Films that contain germanium, calculated ionisation energy, band gap and electron affinity

For 12 films that contain germanium we calculated the ionisation energy, band gap and electron affinity with PBE in VASP 6.6.1. The values are set out in the following table.

```
crystal            crystal structure              film  ionisation energy (eV)  band gap (eV)  electron affinity (eV)
ZnGeSeC(11-20)                   R3m             7.1 Å                   4.915          0.645                    4.27
MgGeO3(0001)                     R-3             9.3 Å                   5.795          3.640                    2.16
GeSn(001)                       Pmma   6.3 Å, H-capped                   4.956          0.572                    4.38
AuGe2SbTe5(11-20)               P3m1             4.2 Å                   4.285          0.297                    3.99
GeSiC2(110)                    I-42d  11.1 Å, H-capped                   4.793          2.057                    2.74
ZrGeO4(100)                    I-4m2             5.8 Å                   6.352          2.521                    3.83
SiGe3(11-20)                    P3m1  12.0 Å, H-capped                   4.447          0.890                    3.56
SiGeN2O(010)                      Cm             7.5 Å                   6.496          1.446                    5.05
Si3Ge(001)                      P2/m  20.3 Å, H-capped                   4.374          0.584                    3.79
Si2GeC(100)                   Pmn2_1             8.6 Å                   4.740          0.389                    4.35
Ge2SnTeSe2(11-20)               P3m1             6.2 Å                   4.858          0.652                    4.21
SiGeO4(110)                   I4_1md             6.5 Å                   8.449          2.833                    5.62
```

The data suggest that the band gap is generally larger for crystals with a higher ionisation energy. This does not hold for every pair. GeSn(001) has the higher ionisation energy (4.956 eV against 4.447 eV for SiGe3(11-20)), yet its band gap is smaller: 0.572 eV against 0.890 eV.

ZnGeSeC(11-20) and GeSiC2(110) are a further exception: ZnGeSeC(11-20) has the higher ionisation energy (4.915 eV against 4.793 eV), yet its band gap, at 0.645 eV, is smaller than that of GeSiC2(110) at 2.057 eV. The ionisation energy ranges from 4.285 eV for AuGe2SbTe5(11-20) to 8.449 eV for SiGeO4(110). Averaged over the 4 crystals that contain oxygen, the ionisation energy is 6.773 eV. For the others the mean is 4.671 eV.